For 13 crystals that contain lanthanum I calculated the formation energy and band gap with r2SCAN, using VASP, and the following table sets out the results.

| crystal | structure | formation energy (eV/atom) | band gap (eV) |
|---|---|---|---|
| LaY3O6 | P3m1 | −3.826 | 4.50 |
| La2ScAlO6 | C2/m | −3.766 | 4.49 |
| La2YAlO6 | P-6m2 | −3.598 | 4.00 |
| La4Hf3TiO14 | R-3m | −3.875 | 3.76 |
| LaAuO2 | Pnnm | −2.296 | 2.63 |
| LaScB2Se6 | R-3 | −1.055 | 1.83 |
| La2YTi3O9 | P4/mmm | −3.448 | 0.00 |
| La3Cd2Hg | P-3m1 | −0.448 | 0.00 |
| LaRhSi | P2_13 | −1.066 | 0.00 |
| La2Zn6Sn3 | P-62m | −0.410 | 0.00 |
| La2SnPbO6 | P4/mmm | −2.071 | 0.00 |
| LaLuBiSb | R3m | −1.243 | 0.00 |
| La3Ta2N3O4 | I-4m2 | −2.597 | 0.00 |

On the whole, crystals with a higher formation energy have a smaller band gap, though the rule is not strict. Not every pair fits. For LaScB2Se6 and La2YTi3O9 the formation energy is −1.055 eV/atom and −3.448 eV/atom, the band gap 1.83 eV and 0.00 eV, so LaScB2Se6 has the larger band gap in spite of its higher formation energy. The 8 crystals that contain oxygen have a mean formation energy of −3.185 eV/atom, the others one of −0.844 eV/atom. Of the crystals in the table, La2Zn6Sn3 has the highest formation energy (−0.410 eV/atom) and La4Hf3TiO14 the lowest (−3.875 eV/atom). A near match in formation energy, −1.055 eV/atom for LaScB2Se6 and −1.066 eV/atom for LaRhSi, does not carry over to the band gap, which is 1.83 eV and 0.00 eV.